For 12 crystals of space group R-3m that contain selenium, the volume per atom, lattice parameter c and Fermi velocity were obtained from r2SCAN calculations in VASP and are collected in the following table.

```
crystal  volume per atom (Å³)  c (Å)  mean Fermi velocity (×10⁵ m/s)
LiMoSe2                17.893  20.58                            3.17
AuBiSe2                24.263  19.32                            6.08
HgSnSe2                25.203  20.14                            6.72
Cd2TeSe                25.572  20.54                            4.14
HgAsSe2                23.176  20.44                            7.52
In2TeSe                27.697  20.82                            7.83
VGaSe2                 20.980  26.80                            4.32
Zn2TeSe                21.102  19.43                            5.83
HgSbSe2                25.892  20.87                            7.15
Hg2TeSe                26.060  20.62                            5.91
Zn2SeS                 17.490  18.02                            3.19
Hg2SeS                 22.454  19.58                            5.03
```

In most cases, the Fermi velocity is higher where the volume per atom is larger. Contrary to this tendency, Hg2TeSe has a larger volume per atom than HgAsSe2 (26.060 Å³ against 23.176 Å³), while its Fermi velocity is lower (5.91 ×10⁵ m/s against 7.52 ×10⁵ m/s).

The 5 crystals that contain mercury have a mean Fermi velocity of 6.47 ×10⁵ m/s, compared with 4.94 ×10⁵ m/s for the others. Down the group, the Fermi velocity varies without a consistent direction: Zn2TeSe 5.83 ×10⁵ m/s, Cd2TeSe 4.14 ×10⁵ m/s, Hg2TeSe 5.91 ×10⁵ m/s.